**Crystals that contain cadmium: formation energy, maximum zone-centre phonon frequency without LO shift, minimum optical phonon frequency and mean nearest-neighbour distance**

Here are 10 crystals that contain cadmium with their formation energy, maximum zone-centre phonon frequency without LO shift, minimum optical phonon frequency and mean nearest-neighbour distance. The values come from PBEsol calculations run in the unnamed code.

| crystal | formation energy (eV/atom) | max. phonon at Γ, no LO shift (cm⁻¹) | min. optical phonon at Γ (cm⁻¹) | mean nearest-neighbour distance (Å) |
|---|---|---|---|---|
| ZrAlCd2 (Heusler) | 0.0980 | 184.39 | 118.5 | 2.9415 |
| CdPbTeS (Pmm2) | -0.3530 | 123.25 | -89.6 | 2.9369 |
| Ti12TlCd2Sn (P-6m2) | -0.0999 | 258.58 | 70.8 | 2.8765 |
| Ti2CdSi (Pmmm) | -0.3099 | 313.44 | 116.9 | 2.7190 |
| Mg5CdS6 (C2/m) | -1.3317 | 333.11 | 99.6 | 2.5848 |
| CdCuP (P6_3/mmc) | 0.0239 | 306.21 | -48.8 | 2.4801 |
| MgCd3S4 (I-42m) | -0.8383 | 338.55 | 58.7 | 2.4750 |
| CdZnS2 (P-4m2) | -0.7212 | 305.36 | 68.2 | 2.3806 |
| MgCd3O4 (P3m1) | -1.3926 | 555.69 | 39.1 | 2.1038 |
| Ga2CdO4 (I-4) | -1.6281 | 715.77 | 102.7 | 1.8948 |

- The formation energy runs from -1.6281 eV/atom for Ga2CdO4 up to 0.0980 eV/atom for ZrAlCd2.
- There is a rough inverse trend. A higher formation energy usually comes with a lower maximum zone-centre phonon frequency without LO shift.
- Compare CdCuP and CdPbTeS: CdCuP has a formation energy of 0.0239 eV/atom and CdPbTeS one of -0.3530 eV/atom, so CdCuP has the higher formation energy. Its maximum zone-centre phonon frequency without LO shift is higher, though: 306.21 cm⁻¹ for CdCuP, 123.25 cm⁻¹ for CdPbTeS.
- Mean formation energy: -1.1875 eV/atom for the 3 crystals that contain magnesium, -0.4272 eV/atom for all others.

Phonon frequencies are listed below. The negative ones are imaginary frequencies, which means this form of the structure is not stable.